## The Poisson's ratio, transverse speed of sound and electronic permittivity of crystals that contain silicon

The Poisson's ratio, transverse speed of sound and electronic permittivity of 8 crystals that contain silicon are given in the table below. None of these values is measured: each was calculated with PBE in the unnamed code.

| crystal | structure | Poisson's ratio | transverse speed of sound (km/s) | electronic relative permittivity |
|---|---|---|---|---|
| Ba2SiN2Cl2 | C2/m | 0.3232 | 1.9 | 3.503 |
| Hf3Si3N8 | P-6 | 0.3737 | 2.6 | 5.524 |
| Zn4SiGe3N8 | P1 | 0.2841 | 3.8 | 5.660 |
| SiSn3C4 | P-43m | 0.2171 | 4.0 | 9.490 |
| Zn4Si3GeN8 | P1 | 0.2827 | 4.2 | 5.177 |
| Si7SnC8 | Pm | 0.1780 | 6.5 | 7.510 |
| SiO2 | P4_2/mnm | 0.2018 | 6.9 | 3.485 |
| Si3N4 | Fd-3m | 0.1707 | 7.9 | 5.306 |

The electronic permittivity ranges from 3.485 for SiO2 up to 9.490 for SiSn3C4. Knowing the transverse speed of sound of a crystal in this table does not say much about its electronic permittivity. The 5 crystals that contain nitrogen have a mean electronic permittivity of 5.034, whereas the others have a mean of 6.828.